### Crystals of four elements: calculated Fermi velocity and density of states near the Fermi level

For 8 crystals of four elements, the Fermi velocity and density of states near the Fermi level given below were obtained from TPSS calculations performed in VASP. Before these calculations, all structures were relaxed with PBE.

```
crystal   structure  mean Fermi velocity (×10⁵ m/s)  DOS within 0.2 eV of the Fermi level (states/eV per atom)
GaAuSeS         R3m                            6.03                                                       0.40
InAuSeS         R3m                            5.11                                                       0.47
HfMoCN          R3m                            5.11                                                       0.39
TiTaSiC         R3m                            4.10                                                       0.61
TaVSiC          R3m                            3.41                                                       0.90
MnFeNiPt       Pmmm                            3.11                                                       1.03
AlCdCoRu       P4mm                            2.98                                                       0.96
NiSnPF       P4/mmm                            2.34                                                       1.02
```

With 1.03 states/eV per atom, MnFeNiPt shows the highest density of states near the Fermi level of the crystals listed, whereas HfMoCN shows the lowest density of states near the Fermi level, 0.39 states/eV per atom. The data show a tendency for the Fermi velocity to be lower in crystals whose density of states near the Fermi level is higher. GaAuSeS and HfMoCN run counter to this trend. The density of states near the Fermi level is 0.40 states/eV per atom for GaAuSeS and 0.39 states/eV per atom for HfMoCN, whereas the Fermi velocity is 6.03 ×10⁵ m/s and 5.11 ×10⁵ m/s, so that the Fermi velocity of GaAuSeS is higher despite its higher density of states near the Fermi level.